The table lists the band gap, volume per atom and density of 15 crystals that contain carbon, which we calculate with rVV10 in VASP 6.6.1.

```
crystal     structure  band gap (eV)  volume per atom (Å³)  density (g/cm³)
TeH4CN2        P2_1/c           2.76                  14.4              2.5
HC2            P2_1/c           2.23                   9.3              1.5
H9C12S2NO      P2_1/c           2.44                  10.5              1.6
MgC2           rutile           2.62                  12.9              2.1
Al4C3            R-3m           1.46                  11.8              2.9
H2C5S2BrN2     P2_1/c           1.16                  14.8              2.2
H3C4S          P2_1/c           2.39                  11.2              1.5
BeC2           rutile           1.87                  10.1              1.8
MgBe3C8          Immm           2.00                  10.7              1.9
Se2C             Pbcn           1.68                  28.6              3.3
H3C3S          P2_1/c           1.32                   9.9              1.7
Se2C         P4_2/mnm           1.56                  29.5              3.2
CO2            rutile           6.16                  13.6              1.8
Ge2C            I-4m2           0.00                  16.2              5.4
H5C7             P2_1           2.66                   9.3              1.3
```

Crystals with a larger volume per atom mostly have a higher density as well. An exception is H3C4S, whose volume per atom of 11.2 Å³ is larger than that of BeC2 (10.1 Å³), while its density, 1.5 g/cm³, is lower than that of BeC2, 1.8 g/cm³.

Density follows from two quantities: the mean atomic mass in u and the volume per atom in Å³. Their ratio, times 1.6605, is the density in g/cm³. For the 7 crystals that contain hydrogen, the mean density is 1.8 g/cm³, while the remaining crystals average 2.8 g/cm³.